# Effective hole mass, maximum zone-centre phonon frequency without LO shift, mean nearest-neighbour distance and effective electron mass in a set of crystals that contain zinc

The following table covers 8 crystals that contain zinc. Their effective hole mass, maximum zone-centre phonon frequency without LO shift, mean nearest-neighbour distance and effective electron mass are not measured values but results of WC calculations that I carried out with SIESTA.

```
crystal            hole mass (mₑ)  max. phonon at Γ, no LO shift (cm⁻¹)  mean nearest-neighbour distance (Å)  electron mass (mₑ)
Ba2ZnB2O6 (R-3m)              1.2                                1197.2                               1.7075               0.456
ZnPbTeSe (P3m1)               0.5                                 204.8                               2.6640               0.309
Zn3Be2Se2S3 (R3m)             0.5                                 581.3                               2.2740               0.202
Zn3CdSeS3 (P3m1)              0.4                                 335.7                               2.3819               0.131
MgZnTeSe (Pmm2)               0.3                                 280.9                               2.5763               0.130
Zn3HgSeS3 (P3m1)              0.3                                 338.2                               2.3798               0.108
Zn2AsI (R3m)                  0.1                                 266.5                               2.4877               0.073
ZnTe (P6_422)                 0.3                                 217.4                               2.6876               0.059
```

Crystals with a higher maximum zone-centre phonon frequency without LO shift mostly have a smaller mean nearest-neighbour distance. The tendency does not hold for MgZnTeSe and Zn2AsI. The maximum zone-centre phonon frequency without LO shift is 280.9 cm⁻¹ for MgZnTeSe and 266.5 cm⁻¹ for Zn2AsI, so it is higher for MgZnTeSe, whereas the mean nearest-neighbour distance of MgZnTeSe (2.5763 Å) is larger than that of Zn2AsI (2.4877 Å).